We consider 8 crystals of space group C2/m. Their density and mean nearest-neighbour distance were computed in Quantum ESPRESSO at the PBEsol level and are listed below. The mean atomic mass depends only on the formula. It is therefore not an outcome of the calculations.

| crystal | density (g/cm³) | mean nearest-neighbour distance (Å) | mean atomic mass (u) |
|---|---|---|---|
| Au2As3 | 9.445 | 2.44 | 123.7 |
| Au2P3 | 8.720 | 2.25 | 97.4 |
| ZrHfO4 | 6.571 | 2.06 | 55.6 |
| Na2TaO3 | 6.521 | 2.10 | 45.8 |
| TaNbO5 | 6.094 | 1.93 | 50.6 |
| HfSi3Se8 | 5.830 | 2.45 | 74.5 |
| YScO3 | 4.537 | 2.08 | 36.4 |
| MgVS2 | 3.614 | 2.49 | 34.8 |

No clear connection between the mean nearest-neighbour distance and the density can be seen here. Of all entries, MgVS2 has the largest mean nearest-neighbour distance (2.49 Å). At the other end stands TaNbO5, with 1.93 Å. The crystals Au2As3 and HfSi3Se8 have almost equal mean nearest-neighbour distance (2.44 Å and 2.45 Å). Yet their density is clearly different (9.445 g/cm³ and 5.830 g/cm³).